How crystals that contain phosphorus compare: density and volume per atom

Below are calculated density and volume per atom for 7 crystals that contain phosphorus. The calculations used PBE and ran in VASP. The mean atomic mass is simply worked out from the chemical formula, not from the calculations.

| crystal | structure | mean atomic mass (u) | density (g/cm³) | volume per atom (Å³) |
|---|---|---|---|---|
| Hg3P2 | P6/mmm | 132.7 | 3.804 | 57.9 |
| CsNaP2 | Pmmm | 54.5 | 3.123 | 29.0 |
| Al2BP3 | P3m1 | 26.3 | 2.449 | 17.8 |
| AlP2 | P6_3mc | 29.6 | 3.076 | 16.0 |
| NbCuP2 | P-6m2 | 54.6 | 5.941 | 15.3 |
| Mg3PN | Pm-3m | 23.6 | 2.684 | 14.6 |
| ScB2P3 | P6/mmm | 26.6 | 3.523 | 12.5 |

The density ranges from 2.449 g/cm³ for Al2BP3 up to 5.941 g/cm³ for NbCuP2. As a rule, the density goes up with the mean atomic mass. It is a tendency, not a law. The tendency does not hold for Hg3P2 and NbCuP2. With 132.7 u against 54.6 u, Hg3P2 has the higher mean atomic mass, but with 3.804 g/cm³ against 5.941 g/cm³, its density is lower. The volume per atom of Hg3P2 is 57.9 Å³. For NbCuP2 it is 15.3 Å³. This is why Hg3P2 ends up less dense than NbCuP2, even though its atoms weigh more. Similar mean atomic mass does not mean similar density. CsNaP2 and NbCuP2 show this, with a mean atomic mass of 54.5 u and 54.6 u but a density of 3.123 g/cm³ and 5.941 g/cm³.